## Maximum gap near the Fermi level and maximum atomic spin moment of point defects in crystals that contain oxygen

The values in this table were calculated, not taken from elsewhere: maximum gap near the Fermi level and maximum atomic spin moment for 15 point defects in crystals that contain oxygen, from PBE runs in CP2K. I used structures that had been relaxed beforehand with PBEsol.

| crystal | crystal structure | defect | max. gap near the Fermi level (eV) | max. spin moment of an atom (μB) |
|---|---|---|---|---|
| Mn3O4 | I4_1/amd | Cd-doped, cell of 28 atoms | 0.47 | 4.490 |
| BiFeO3 | R3c | Mn-doped, cell of 30 atoms | 0.63 | 3.888 |
| BaZrO3 | cubic perovskite | V-doped, cell of 40 atoms | 1.46 | 1.026 |
| SrTiO3 | R3m | 25% V | 1.26 | 0.780 |
| HfTiO4 | P2_12_12 | 12.5% F | 2.83 | 0.577 |
| ZrTi3O8 | C222 | In-doped, cell of 36 atoms | 1.96 | 0.561 |
| AlGaO3 | Cm | Pb-doped, cell of 30 atoms | 1.69 | 0.417 |
| MgGa2O4 | Imma | Mg vacancy, cell of 27 atoms | 2.02 | 0.405 |
| Mg2ZnO3 | P-3m1 | Ag-doped, cell of 24 atoms | 1.54 | 0.394 |
| LaYNb2O8 | C2 | Sn-doped, cell of 24 atoms | 3.46 | 0.266 |
| TiSiO4 | F-43m | Bi-doped, cell of 24 atoms | 2.62 | 0.242 |
| Mg2Ti3O8 | P6_3mc | Mg vacancy (6-fold site), cell of 25 atoms | 2.37 | 0.232 |
| SiO2 | P3_221 | 11.1% B | 5.55 | 0.219 |
| YAlGaInO6 | R3 | Zn-doped, cell of 40 atoms | 2.95 | 0.136 |
| MgSnO3 | R-3 | In-doped, cell of 40 atoms | 2.60 | 0.130 |

Cd-doped Mn3O4 had the largest maximum atomic spin moment in the table (4.490 μB), and In-doped MgSnO3 had the smallest maximum atomic spin moment (0.130 μB). The maximum gap near the Fermi level and the maximum atomic spin moment tended to move in opposite directions: where the maximum gap near the Fermi level was larger, the maximum atomic spin moment was mostly smaller. HfTiO4 with 12.5% F and Ag-doped Mg2ZnO3 did not fit this. The maximum gap near the Fermi level of HfTiO4 with 12.5% F was larger (2.83 eV against 1.54 eV), but its maximum atomic spin moment was larger, 0.577 μB against 0.394 μB.